Calculated band gaps of 8 crystals that contain boron are given below. Method: PBEsol. Program: CP2K 2026.2. The column of mean atomic mass follows directly from each formula.

\begin{tabular}{lrr}
\hline
crystal & band gap (eV) & mean atomic mass (u) \\
\hline
Al2B3N5 (R3m) & 2.604 & 15.6 \\
AlBO3 (R-3c) & 5.676 & 17.2 \\
BP (zinc blende) & 1.119 & 20.9 \\
Nb3B3N8 (P-6) & 0.928 & 30.2 \\
CeNi2B2C (I4/mmm) & 0.000 & 48.5 \\
Cd3BN3 (P4/mmm) & 0.000 & 55.7 \\
VZn2BAs4 (I-4) & 0.000 & 61.5 \\
Sc3PbB (Pm-3m) & 0.000 & 70.6 \\
\hline
\end{tabular}

As a tendency, band gap is smaller in crystals whose mean atomic mass is higher. The tendency does not hold for AlBO3 and Al2B3N5. Although the mean atomic mass of AlBO3 (17.2 u) is higher than that of Al2B3N5 (15.6 u), its band gap (5.676 eV) is larger than that of Al2B3N5 (2.604 eV).